# Calculated minimum optical phonon frequency, formation energy, maximum zone-centre phonon frequency without LO shift and band gap of crystals of space group R-3

Calculations with LDA in SIESTA 5.4.2 gave the minimum optical phonon frequency, formation energy, maximum zone-centre phonon frequency without LO shift and band gap of the 9 crystals of space group R-3 in this table.

```
crystal   min. optical phonon at Γ (cm⁻¹)  formation energy (eV/atom)  max. phonon at Γ, no LO shift (cm⁻¹)  band gap (eV)
AsTe3H                             -688.6                        0.18                                663.12           0.00
Zr2TiSe6                             71.2                       -1.33                                268.07           0.00
CdPbO3                               91.8                       -1.34                                544.49           0.00
LiBiO3                               92.3                       -1.42                                543.77           0.87
AgPO3                                98.0                       -1.75                                878.06           1.39
HfCdO3                              114.0                       -3.00                                667.70           3.13
LiTaO3                              120.8                       -3.09                                797.75           4.38
CdSiO3                              127.3                       -2.50                                787.67           2.70
LiNbO3                              172.3                       -2.95                                783.68           3.84
```

Crystals with a higher formation energy mostly have a smaller band gap. An exception: LiNbO3 has a higher formation energy than HfCdO3 (-2.95 eV/atom against -3.00 eV/atom), and still its band gap of 3.84 eV is larger than that of HfCdO3, 3.13 eV. AsTe3H has the highest formation energy in the table, 0.18 eV/atom. LiTaO3 has the lowest formation energy, -3.09 eV/atom. A negative sign on a phonon frequency in the table marks it as imaginary. Such a frequency tells us the structure is unstable in this form.